Computed surface energy, density of states near the Fermi level and work function for films that contain platinum

Each row of the table is one of 14 films that contain platinum, and the columns give the surface energy, density of states near the Fermi level and work function. These values were obtained by calculation with PBE in VASP.

```
crystal          crystal structure    film  surface energy (J/m²)  DOS within 0.2 eV of the Fermi level (states/eV per atom)  work function (eV)
Ni3Pt(001)                    C2/c   7.3 Å                    2.0                                                       1.72                5.09
PtRuO4(100)                   Cmmm   9.7 Å                    1.1                                                       0.58                6.24
PdPtSi4(11-20)                R-3m   4.4 Å                    0.9                                                       0.56                4.58
PtSn2(111)                fluorite   7.6 Å                    0.5                                                       0.53                4.23
Cu3AgPt(11-20)                 R3m   4.1 Å                    1.4                                                       0.65                4.61
Fe2PdPt(110)                  Pmmm   6.6 Å                    1.7                                                       0.88                4.86
AlNiPtAs(100)               Pmn2_1   7.4 Å                    1.2                                                       0.50                4.70
PdPt(101)                   P4/mmm   9.1 Å                    1.4                                                       2.03                5.45
NiPtSiGe(100)               Pmn2_1   5.3 Å                    1.3                                                       0.45                4.53
AlPt(110)                   P4/mmm  13.7 Å                    0.8                                                       0.33                4.82
VPt2(100)                     Immm   9.6 Å                    2.2                                                       0.95                4.70
TiAl2CoPt2(010)               Amm2   3.9 Å                    1.7                                                       0.69                3.93
Ni2PdPt(110)                  Pmmm   4.3 Å                    1.6                                                       1.80                5.22
PtGe2(100)                    Pnnm  14.6 Å                    1.4                                                       0.44                4.75
```

- A crystal with a higher density of states near the Fermi level will, more often than not, also have a higher surface energy.
- Not every pair follows this rule. PtRuO4(100) has a higher density of states near the Fermi level than PtGe2(100) (0.58 states/eV per atom against 0.44 states/eV per atom), yet its surface energy is lower: 1.1 J/m² against 1.4 J/m².
- Scanning the density of states near the Fermi level column, you will find the largest value for PdPt(101), at 2.03 states/eV per atom, and the smallest for AlPt(110), at 0.33 states/eV per atom.
- Group the crystals by whether they contain palladium. The 4 that do have a mean density of states near the Fermi level of 1.32 states/eV per atom, the others one of 0.68 states/eV per atom.